MACE-MPA-0 calculations in MACE 0.3.16 supply the volume per atom and density for the 9 crystals of space group I4_1md of this table. Unlike the other columns, the mean atomic mass follows directly from the formula.

\begin{tabular}{lrrr}
\hline
crystal & mean atomic mass (u) & volume per atom (Å³) & density (g/cm³) \\
\hline
TiVS4 & 37.84 & 18.411 & 3.413 \\
TiS & 39.96 & 14.812 & 4.480 \\
LaAlSi & 64.66 & 22.863 & 4.696 \\
NbCrO4 & 34.82 & 11.369 & 5.085 \\
TiSnO4 & 38.43 & 11.643 & 5.481 \\
ZrSnO4 & 45.66 & 13.059 & 5.805 \\
TaVO4 & 49.31 & 11.563 & 7.082 \\
HfSnO4 & 60.20 & 12.717 & 7.860 \\
TaN & 97.48 & 10.878 & 14.880 \\
\hline
\end{tabular}

The volume per atom mostly falls as the density rises across the table. HfSnO4 has a higher density than NbCrO4 (7.860 g/cm³ against 5.085 g/cm³). Its volume per atom, at 12.717 Å³, is nevertheless larger than the 11.369 Å³ of NbCrO4.

Density equals the mean atomic mass divided by the volume per atom. For HfSnO4 the mean atomic mass is 60.20 u, against 34.82 u for NbCrO4, which outweighs its larger volume per atom and makes HfSnO4 the denser crystal. A mean volume per atom of 12.070 Å³ holds for the 5 crystals that contain oxygen, and one of 16.741 Å³ for the others. The volume per atom ranges from 10.878 Å³ for TaN to 22.863 Å³ for LaAlSi. The volume per atom follows no single direction along TiSnO4 11.643 Å³, ZrSnO4 13.059 Å³, HfSnO4 12.717 Å³, where only one element changes down its group.